Calculations with WC in SIESTA yield the maximum atomic spin moments for 13 crystals that contain oxygen. These values make up the table. Unlike the other columns, the mean atomic mass requires no calculation beyond the formula.

\begin{tabular}{lrr}
\hline
crystal & mean atomic mass (u) & max. spin moment of an atom (μB) \\
\hline
Sr2LiRuO6 (I4/m) & 38 & 0.001 \\
Cd2Re2O7 (Fd-3m) & 64 & 0.257 \\
NiO (R-3m) & 37 & 1.300 \\
TiFe2BiO6 (R3) & 46 & 3.802 \\
MnWO4 (P2/c) & 50 & 4.378 \\
BaSrCoNiO5 (Pmmm) & 47 & 2.318 \\
FeWO4 (P2/c) & 51 & 3.606 \\
TiVO4 (Pnc2) & 27 & 0.938 \\
LaMnO3 (cubic perovskite) & 48 & 3.167 \\
BaFeO3 (cubic perovskite) & 48 & 2.919 \\
Zn4CdCoO6 (R3) & 44 & 2.591 \\
CaCoO2 (P4/mmm) & 33 & 1.761 \\
Hf2TiNbO8 (I-42m) & 52 & 0.753 \\
\hline
\end{tabular}

Among these crystals, MnWO4 reaches the largest maximum atomic spin moment. The crystal with the smallest maximum atomic spin moment is Sr2LiRuO6. Sorting the crystals by maximum atomic spin moment leaves their mean atomic masses without a recognizable pattern. A mean maximum atomic spin moment of 3.442 μB holds for the 3 crystals that contain iron. The rest have a mean of 1.746 μB.